## Minimum direct gaps of crystals that contain silicon

Calculated minimum direct gaps for 16 crystals that contain silicon (LDA, Quantum ESPRESSO 7.5). All crystal structures had first been relaxed with PBEsol. The column of mean atomic mass was worked out from the formulae, not calculated.

```
crystal       structure  mean atomic mass (u)  minimum direct gap (eV)
SiO2             P3_221                  20.0                     5.90
SiC         zinc blende                  20.0                     4.51
Si3N4            P6_3/m                  20.0                     4.31
SiGeO4           P6_3mc                  27.5                     3.92
SiC            wurtzite                  20.0                     3.87
Si3GeO8            C2/m                  23.7                     3.85
Hf2SiGeO8          P3m1                  48.8                     3.70
Al2SiGeO7            Cm                  24.2                     3.65
SiGeO4           I4_1md                  27.5                     3.00
SnSiO4           P2_1/c                  35.1                     2.07
Si11Ge             P3m1                  31.8                     1.27
SiGe2             P-3m1                  57.8                     0.53
CrSi2            P6_222                  36.1                     0.50
SiGe           wurtzite                  50.4                     0.33
SrCaSi             Pnma                  51.9                     0.32
CdCu2SiTe4        I-42m                  97.2                     0.30
```

The largest minimum direct gap in the table is that of SiO2 (5.90 eV), the smallest that of CdCu2SiTe4 (0.30 eV). There is a general tendency here for a higher mean atomic mass to go with a smaller minimum direct gap. Hf2SiGeO8 goes against this: its mean atomic mass is higher than that of Si11Ge (48.8 u against 31.8 u), yet its minimum direct gap of 3.70 eV is larger than the 1.27 eV of Si11Ge. SiGeO4 (P6_3mc) and Si3GeO8 likewise break the pattern. Although the mean atomic mass of SiGeO4 (P6_3mc) is higher (27.5 u against 23.7 u), its minimum direct gap is larger (3.92 eV against 3.85 eV). Split by whether they contain oxygen: 7 crystals do, with a mean minimum direct gap of 3.73 eV, and the rest average 1.77 eV.